For 8 crystals of three elements, the maximum atomic spin moment, density of states near the Fermi level and degree of spin polarisation near the Fermi level were computed with PBEsol in GPAW, and the results appear in the table. The calculations started from structures that had already been relaxed with LDA. The mean atomic mass in the table was not a result of the calculations. It followed directly from the chemical formula.

```
crystal   structure  mean atomic mass (u)  max. spin moment of an atom (μB)  DOS within 0.2 eV of the Fermi level (states/eV per atom)  degree of spin polarisation (%)
InTlCo4       P-6m2                  92.5                              1.44                                                        1.8                               68
GaInCo4       P-6m2                  70.0                              1.31                                                        1.7                               65
LaCo3B        Pm-3m                  65.3                              0.19                                                        0.8                               34
Fe4Si3Pb         R3                  64.4                              1.39                                                        0.9                               71
FeHSe2         Pnnm                  53.7                              0.62                                                        0.5                                7
Fe3NiB2        Fmm2                  41.3                              1.81                                                        0.9                               16
TiClF      P6_3/mmc                  34.1                              0.65                                                        0.6                               61
LiFeS2        P-3m1                  31.7                              0.86                                                        0.9                               89
```

Crystals with a larger maximum atomic spin moment mostly had a higher density of states near the Fermi level as well. Not every pair followed this tendency. Fe3NiB2 had the larger maximum atomic spin moment (1.81 μB against 1.31 μB for GaInCo4), yet its density of states near the Fermi level was lower: 0.9 states/eV per atom against 1.7 states/eV per atom. The maximum atomic spin moment ranged from 0.19 μB for LaCo3B to 1.81 μB for Fe3NiB2.